### Basal-plane phonon-limited resistivity at 300 K and mean nearest-neighbour distance calculated for crystals of space group P3m1 that contain nitrogen

The table summarizes the basal-plane phonon-limited resistivity at 300 K and mean nearest-neighbour distance computed for 11 crystals of space group P3m1 that contain nitrogen, using the PBEsol method as implemented in the unnamed plane-wave code.

| crystal | basal-plane phonon-limited resistivity at 300 K (μΩ cm) | mean nearest-neighbour distance (Å) |
|---|---|---|
| NbMoN | 32.9 | 2.11 |
| Nb2MoCN2 | 24.1 | 2.16 |
| In3AsN2 | 49.8 | 2.23 |
| Ti3TaAl2N2 | 18.3 | 2.26 |
| HfTiCN | 43.8 | 2.19 |
| TaWN | 40.9 | 2.13 |
| TaVN | 15.6 | 2.05 |
| TaNb2CN2 | 14.2 | 2.21 |
| HfTi2CN2 | 20.8 | 2.15 |
| HfTaCN | 32.3 | 2.25 |
| Ti3Al2MoN2 | 17.4 | 2.24 |

With 49.8 μΩ cm, the basal-plane phonon-limited resistivity at 300 K of In3AsN2 is the highest in the set. The lowest basal-plane phonon-limited resistivity at 300 K, 14.2 μΩ cm, is calculated for TaNb2CN2. For the crystals considered here, basal-plane phonon-limited resistivity at 300 K and mean nearest-neighbour distance vary largely independently of each other.